Overview of the calculated outward shift of the neighbours and maximum shift of a host atom of point defects in crystals that contain arsenic

For 17 point defects in crystals that contain arsenic, the outward shift of the neighbours and maximum shift of a host atom were calculated with r2SCAN. The calculations were performed with VASP, and the results are collected in the table.

| crystal | crystal structure | defect | mean outward shift of neighbours (Å) | max. shift of a host atom (Å) |
|---|---|---|---|---|
| Ga5As3P2 | Imm2 | Ga-on-P antisite, cell of 30 atoms | 0.0 | 0.09 |
| Ga2InAs3 | Pm | Ga-on-As antisite (site 3 of 6), cell of 24 atoms | 0.0 | 0.08 |
| GaIn4As5 | R3m | In vacancy (site 2 of 4), cell of 29 atoms | −0.3 | 0.34 |
| Ga5Sb2As3 | R3m | Ga vacancy (site 5 of 5), cell of 29 atoms | −0.3 | 0.40 |
| Ga3AlAs4 | P3m1 | As vacancy (site 4 of 4), cell of 31 atoms | −0.1 | 0.31 |
| GaInAs2 | Cm | In-on-Ga antisite (site 1 of 3), cell of 24 atoms | 0.1 | 0.13 |
| Ta2Nb2AsP3 | Cm | As-on-P antisite (site 2 of 3), cell of 24 atoms | 0.0 | 0.05 |
| AlGa2Sb2As | P3m1 | Sb vacancy (next to 3 Al and 1 Ga), cell of 23 atoms | −0.2 | 0.70 |
| In3SbAs2 | P3m1 | In-on-As antisite (site 1 of 2), cell of 24 atoms | 0.1 | 0.16 |
| BaFe2As2 | I4/mmm | Ba vacancy, cell of 24 atoms | 0.0 | 0.17 |
| AlInSbAs | R3m | In vacancy (next to 1 As and 3 Sb), cell of 31 atoms | −0.4 | 0.47 |
| Ga2SbAs | P-4m2 | As-on-Ga antisite, cell of 32 atoms | 0.1 | 0.24 |
| TlPd5As | P4/mmm | Tl-on-Pd antisite (12-fold site), cell of 28 atoms | 0.0 | 0.14 |
| Ga5As4P | R3m | As vacancy (site 1 of 4), cell of 29 atoms | −0.2 | 0.33 |
| In4AsP3 | P-43m | P vacancy, cell of 31 atoms | −0.3 | 0.38 |
| TaSiAs | P4/nmm | Ta-on-As antisite, cell of 24 atoms | 0.0 | 0.09 |
| GaAlAs2 | Cm | As vacancy (site 4 of 4), cell of 31 atoms | −0.3 | 0.43 |

Where the outward shift of the neighbours is larger, the maximum shift of a host atom is mostly smaller. This trend is not followed by the In-on-As antisite in In3SbAs2 and the Ga-on-As antisite in Ga2InAs3. For the In-on-As antisite in In3SbAs2, the outward shift of the neighbours is 0.1 Å and the maximum shift of a host atom is 0.16 Å, while for the Ga-on-As antisite in Ga2InAs3 they are 0.0 Å and 0.08 Å. Thus the outward shift of the neighbours of the In-on-As antisite in In3SbAs2 is larger, but its maximum shift of a host atom is larger.

The tendency is also not followed by the As-on-Ga antisite in Ga2SbAs and the Ga-on-P antisite in Ga5As3P2. A larger outward shift of the neighbours is computed for the As-on-Ga antisite in Ga2SbAs (0.1 Å) than for the Ga-on-P antisite in Ga5As3P2 (0.0 Å), whereas the maximum shift of a host atom of the As-on-Ga antisite in Ga2SbAs, 0.24 Å, is larger than that of the Ga-on-P antisite in Ga5As3P2, 0.09 Å. Of the crystals listed, the Sb vacancy in AlGa2Sb2As has the largest maximum shift of a host atom (0.70 Å) and the As-on-P antisite in Ta2Nb2AsP3 the smallest maximum shift of a host atom (0.05 Å). A mean maximum shift of a host atom of 0.48 Å is obtained for the 4 crystals that contain aluminium, compared with 0.20 Å for the rest.